We calculated the shear modulus and mean nearest-neighbour distance of 12 crystals of three elements with SevenNet-l3i5+D3(BJ), using SevenNet, and collect the results here. Note that the mean atomic mass comes from the formula alone, not from the calculations.

| crystal | structure | shear modulus (GPa) | mean atomic mass (u) | mean nearest-neighbour distance (Å) |
|---|---|---|---|---|
| ZrHfO4 | I4_1/a | 57.68 | 56 | 2.0592 |
| Mg3ZnF8 | Pmmm | 45.74 | 24 | 1.9980 |
| Na2GeO2 | P2_12_12_1 | 28.53 | 30 | 2.0405 |
| Mg4NiO5 | C2/m | 108.20 | 24 | 2.0900 |
| SiGe3O8 | C2/m | 140.83 | 31 | 1.8299 |
| AlInS3 | Cm | 26.01 | 48 | 2.3714 |
| In5AsP4 | R3m | 33.54 | 77 | 2.5581 |
| AlIn2Sb3 | P3m1 | 13.18 | 104 | 2.7439 |
| Cs3RbO2 | R-3m | 4.40 | 86 | 2.8157 |
| Ga6SeS5 | Cm | 14.19 | 55 | 2.3524 |
| TaCuO3 | R-3c | 53.32 | 58 | 1.9840 |
| YAgF4 | R-3m | 22.38 | 45 | 2.2933 |

Crystals with a larger mean nearest-neighbour distance mostly have a lower shear modulus, though the trend is not strict. One exception is Mg4NiO5, with a mean nearest-neighbour distance of 2.0900 Å and a shear modulus of 108.20 GPa, compared with Mg3ZnF8, with a mean nearest-neighbour distance of 1.9980 Å and a shear modulus of 45.74 GPa. Its mean nearest-neighbour distance is larger, but its shear modulus is higher. If we split the table, the 6 crystals that contain oxygen come to a mean shear modulus of 65.49 GPa, compared with 25.84 GPa for the remaining ones. In this table, SiGe3O8 has the highest shear modulus, at 140.83 GPa, and Cs3RbO2 the lowest, at 4.40 GPa.